The surface energy, electron affinity and minimum direct gap of films that contain oxygen

The table below gives the surface energy, electron affinity and minimum direct gap of 7 films that contain oxygen, calculated with r2SCAN+D3(BJ)-ATM in the unnamed plane-wave code.

| crystal | crystal structure | film | surface energy (J/m²) | electron affinity (eV) | minimum direct gap (eV) |
|---|---|---|---|---|---|
| La2O3(0001) | P-3m1 | 6.2 Å | 0.93 | 1.4 | 4.519 |
| BiVO4(101) | I4_1/a | 4.7 Å | 0.43 | 3.4 | 3.489 |
| Mg3Zn2O5(110) | I4/mmm | 6.4 Å | 1.15 | 2.3 | 3.311 |
| Ta2O5(010) | Cmmm | 19.5 Å | 0.91 | 4.5 | 2.457 |
| SnO2(110) | Pbcn | 7.3 Å | 1.57 | 5.6 | 2.059 |
| BSbO4(110) | I4_1/amd | 8.9 Å | 1.54 | 6.3 | 2.204 |
| HfSiO4(010) | Cmmm | 9.8 Å | 1.78 | 5.4 | 1.667 |

At 4.519 eV, the minimum direct gap of La2O3(0001) is the largest in the table. The minimum direct gap of HfSiO4(010), at 1.667 eV, is the smallest. On the whole, a larger minimum direct gap goes with a smaller electron affinity. Compare BSbO4(110) with HfSiO4(010): the minimum direct gap is 2.204 eV for BSbO4(110) and 1.667 eV for HfSiO4(010), so larger for BSbO4(110), whereas the electron affinity of BSbO4(110), 6.3 eV, is larger than that of HfSiO4(010), 5.4 eV.